**Volume per atom and density computed for a set of crystals that contain niobium**

We calculated the volume per atom and density of 18 crystals that contain niobium with r2SCAN. The runs were done in GPAW. The table below collects the results. The results say nothing about whether all of these crystals can be made. Several may exist only on paper.

```
crystal                volume per atom (Å³)  density (g/cm³)
NbN (NiAs type)                        10.6              8.4
Nb3AlPtMo3 (R3)                        16.3             10.0
Ti3NbO8 (Pmm2)                         17.4              2.9
TiNbRu2 (P4/mmm)                       15.1              9.4
HfNb5N6 (R32)                          10.8              9.3
Nb2PtW (Amm2)                          16.7             14.0
NbCoSi (half-Heusler)                  14.7              6.8
TiNbAlC (P6_3mc)                       14.2              5.3
YNb6Sn6 (P6/mmm)                       21.3              8.1
NbTe4 (P4/mcc)                         30.0              6.7
TaNbVC2 (R3m)                          12.0              9.7
TiNb3Al2Rh6 (P-3m1)                    15.2              9.1
TiTaNbC3 (Pm)                          10.9              9.1
Ba2NbO4 (I4/mmm)                       16.2              6.3
TaNb2Al9 (Immm)                        15.7              5.4
Nb3Ga (Pm-3n)                          17.2              8.4
TaNb3Bi2As2 (Pmm2)                     20.3             10.5
TaNbO5 (Pm)                            13.7              6.1
```

Among these crystals, the density is highest for Nb2PtW (14.0 g/cm³). It is lowest for Ti3NbO8 (2.9 g/cm³). Knowing the volume per atom of a crystal here does not indicate its density in any clear way. The relation used is simple. Density equals the mean atomic mass divided by the volume per atom. In units of u and Å³, the result times 1.6605 is in g/cm³.